**Data set on crystals of the CdI2 type: Fermi velocity, density of states near the Fermi level and lattice parameter c**

In the table, 8 crystals of the CdI2 type are listed together with their Fermi velocity, density of states near the Fermi level and lattice parameter c, obtained from LDA calculations performed in Quantum ESPRESSO.

```
crystal  mean Fermi velocity (×10⁵ m/s)  DOS within 0.2 eV of the Fermi level (states/eV per atom)   c (Å)
Sc2C                              2.081                                                       0.92  5.5647
Ti2N                              2.119                                                       1.07  4.7062
RuSe2                             3.074                                                       1.17  5.1393
VS2                               3.629                                                       0.65  5.5410
Co2Pd                             3.921                                                       0.83  6.1430
NbS2                              5.094                                                       0.52  5.6705
NbSe2                             5.335                                                       0.53  6.0489
TaS2                              5.811                                                       0.45  5.7093
```

The smallest lattice parameter c was calculated for Ti2N, 4.7062 Å, whereas Co2Pd reaches the largest lattice parameter c in the set, 6.1430 Å. A broad positive relation between Fermi velocity and lattice parameter c is observed: a higher Fermi velocity mostly goes with a larger lattice parameter c. This does not hold for RuSe2 compared with Sc2C. With a higher Fermi velocity, 3.074 ×10⁵ m/s versus 2.081 ×10⁵ m/s, RuSe2 nonetheless has a smaller lattice parameter c, 5.1393 Å versus 5.5647 Å. Similarly, the results for TaS2 and Co2Pd do not fit the tendency. With 5.811 ×10⁵ m/s and 3.921 ×10⁵ m/s, respectively, the Fermi velocity is higher for TaS2, but the lattice parameter c of TaS2, 5.7093 Å, is smaller than that of Co2Pd, 6.1430 Å.